Crystals that contain calcium and their formation energy and band gap

The table that follows gathers 12 crystals that contain calcium together with their formation energy and band gap. The values are not measured but calculated, with r2SCAN as implemented in GPAW. The column of mean atomic masses stands apart from the others: its values follow from the composition alone.

\begin{tabular}{lrrr}
\hline
crystal & formation energy (eV/atom) & mean atomic mass (u) & band gap (eV) \\
\hline
CaCo2O4 (Cmcm) & -1.7527 & 31.7 & 0.695 \\
Ca2RhO4 (Cmce) & -2.1939 & 35.3 & 0.000 \\
CaRuO3 (Cmcm) & -1.9951 & 37.8 & 0.000 \\
Ca2AgO3 (C2/m) & -2.1675 & 39.3 & 0.000 \\
BaCa3Zr4O12 (P-42m) & -3.5330 & 40.7 & 4.297 \\
Ca2BrN (R-3m) & -1.6709 & 43.5 & 2.788 \\
Ca2Ge (antifluorite) & -0.7088 & 50.9 & 0.818 \\
CaSn2PbO6 (Pmm2) & -1.9636 & 58.1 & 2.197 \\
Ca4SnBi (P4mm) & -0.7442 & 81.3 & 0.000 \\
CaIn2 (P6\_3/mmc) & -0.6024 & 89.9 & 0.000 \\
Ca2Pb (antifluorite) & -0.7162 & 95.8 & 0.907 \\
CaPb2P2 (P-3m1) & -0.6344 & 103.3 & 0.282 \\
\hline
\end{tabular}

The highest formation energy in the table belongs to CaIn2 and the lowest to BaCa3Zr4O12. By and large, formation energy and mean atomic mass move in the same direction in this table. Consider CaCo2O4 and BaCa3Zr4O12. The formation energy is -1.7527 eV/atom for CaCo2O4 and -3.5330 eV/atom for BaCa3Zr4O12, so CaCo2O4 has the higher formation energy. Its mean atomic mass, however, is lower: 31.7 u, as against 40.7 u. Although the formation energy of Ca2Ge (-0.7088 eV/atom) is close to that of Ca2Pb (-0.7162 eV/atom), their mean atomic masses differ markedly, at 50.9 u and 95.8 u.